## Computed mean nearest-neighbour distance and surface energy of films with (100) faces that contain silicon

All values in the table come from PET-MAD-S 1.6 calculations in UPET 0.3.1, and they cover the mean nearest-neighbour distance and surface energy of 13 films with (100) faces that contain silicon.

```
crystal        crystal structure    film  mean nearest-neighbour distance (Å)  surface energy (J/m²)
La3SiI5(100)                 P-1   7.8 Å                               2.9702                   0.30
SiGeO4(100)                 P2_1   4.4 Å                               1.6430                   0.56
NaAlSi(100)               P4/nmm   4.1 Å                               2.6230                   0.69
SiO2(100)               P4_12_12   5.0 Å                               1.6212                   0.80
Ti2SiGe(100)                C2/m   6.5 Å                               2.6160                   1.03
YPt2Si2(100)              P4/nmm   6.3 Å                               2.5123                   1.47
TiVSi3Ge(100)                 C2   4.1 Å                               2.4658                   1.58
TiPtSi2(100)              Pmn2_1   5.4 Å                               2.4482                   1.64
TiSi(100)                   Cmmm  14.5 Å                               2.6043                   1.73
NbWSi4(100)                 C2/m  16.0 Å                               2.5746                   2.03
MoSiGe(100)                 I4mm   4.9 Å                               2.5165                   2.29
Si2GeN4(100)              P2_1/m  13.5 Å                               1.7262                   2.41
ZrVSi(100)                P4/nmm   7.4 Å                               2.5705                   2.57
```

As far as this table goes, knowing the mean nearest-neighbour distance tells you little about the surface energy.